**Surface energy and mean nearest-neighbour distance for a set of films with (001) faces that contain palladium**

Given below are surface energy and mean nearest-neighbour distance of 11 films with (001) faces that contain palladium, as calculated with PET-OMat-S using UPET 0.3.1.

```
crystal       crystal structure    film  surface energy (J/m²)  mean nearest-neighbour distance (Å)
HfPdSi(001)                Pnma  15.2 Å                    2.1                               2.5705
TiPdSi2(001)             P2_1/m  13.7 Å                    1.7                               2.4461
Pd3Ir2(001)                Immm  13.6 Å                    1.6                               2.6926
PdP2(001)                  C2/c   7.5 Å                    1.4                               2.2292
ThPd(001)                  Pnma  11.6 Å                    1.3                               2.8982
Au2Pd(001)                 Cmcm   4.1 Å                    1.1                               2.8040
Pd4Se(001)              P-42_1c  11.3 Å                    1.1                               2.4699
Au4Pd(001)                 C2/m  18.0 Å                    0.9                               2.8342
PdSn4(001)                 Ccce   9.8 Å                    0.6                               2.7207
PdSbS(001)                P2_13   9.4 Å                    0.4                               2.4965
PdSe2(001)                 Pa-3  12.5 Å                    0.2                               2.4761
```

In this table, the surface energy does not follow the mean nearest-neighbour distance in any clear way. At 2.8982 Å, the mean nearest-neighbour distance of ThPd(001) is the largest in the table. The smallest is that of PdP2(001), at 2.2292 Å. With almost equal mean nearest-neighbour distance, 2.4699 Å for Pd4Se(001) and 2.4761 Å for PdSe2(001), the two still differ clearly in surface energy (1.1 J/m² and 0.2 J/m²).